### Calculated volume per atom and electronic permittivity of crystals that contain oxygen

Listed below are the volume per atom and electronic permittivity of 11 crystals that contain oxygen. None of the values is taken from experiment: each was calculated with PBE, with VASP used for the runs.

| crystal | structure | volume per atom (Å³) | electronic relative permittivity |
|---|---|---|---|
| ZrSiO4 | P321 | 20.730 | 2.507 |
| BaSnP2O8 | C2/m | 14.747 | 2.929 |
| LiAsO3 | R-3 | 10.018 | 3.610 |
| BaCaHf2O6 | Pmm2 | 14.405 | 4.412 |
| Mg2HfTiO6 | R3m | 13.064 | 4.466 |
| BaSrZrHfO6 | I-4 | 14.490 | 4.628 |
| La3YAl4O12 | Im-3m | 10.860 | 4.757 |
| Ba2ZrHfO6 | Fm-3m | 15.015 | 4.760 |
| YAgO2 | P6_3/mmc | 16.812 | 4.915 |
| BaZr2SnO6 | Amm2 | 15.105 | 5.382 |
| KLaTi2O6 | Pmm2 | 12.341 | 6.055 |

The electronic permittivity ranges from 2.507 for ZrSiO4 to 6.055 for KLaTi2O6. When the electronic permittivity is compared with the volume per atom, no consistent pattern is found for these crystals.